# Films that contain arsenic: electron affinity and ionisation energy

The table below lists the electron affinity and ionisation energy of 11 films that contain arsenic, all calculated with r2SCAN in GPAW 26.7.0.

| crystal | crystal structure | film | electron affinity (eV) | ionisation energy (eV) |
|---|---|---|---|---|
| Sr3As4(010) | Fdd2 | 8.9 Å | 2.48 | 3.379 |
| SrAgAs(11-20) | P6_3/mmc | 4.4 Å | 3.02 | 3.825 |
| YAs(001) | rock salt | 5.7 Å | 3.87 | 3.983 |
| Al2GaSb2As(100) | Imm2 | 8.6 Å | 4.02 | 5.206 |
| TiRhAs(110) | half-Heusler | 10.3 Å | 4.03 | 4.144 |
| In3SbAs2(100) | I-4m2 | 6.6 Å | 4.40 | 4.895 |
| Al7As5P2(110) | – | 14 Å, P at the surface | 4.43 | 5.618 |
| In2AsN(100) | Pmn2_1 | 5.8 Å | 4.45 | 5.325 |
| BAs(110) | zinc blende | 22.0 Å | 4.73 | 5.261 |
| Al2SbAs(11-20) | R3m | 6.3 Å | 4.93 | 5.334 |
| Al2BAsP2(100) | I-4m2 | 9.1 Å | 5.02 | 5.139 |

By and large, the ionisation energy rises with the electron affinity. Crystals whose electron affinity is larger tend to have an ionisation energy that is higher. It does not hold for Al2BAsP2(100) against Al7As5P2(110): electron affinity 5.02 eV against 4.43 eV, but ionisation energy 5.139 eV against 5.618 eV, so the ionisation energy of Al2BAsP2(100) is lower. Another pair that goes against the trend is In3SbAs2(100) and Al2GaSb2As(100). The electron affinity of In3SbAs2(100) is larger (4.40 eV vs 4.02 eV), but its ionisation energy of 4.895 eV is lower than the 5.206 eV of Al2GaSb2As(100). Al2GaSb2As(100) and TiRhAs(110) have almost the same electron affinity (4.02 eV and 4.03 eV), yet their values of ionisation energy differ clearly: 5.206 eV against 4.144 eV.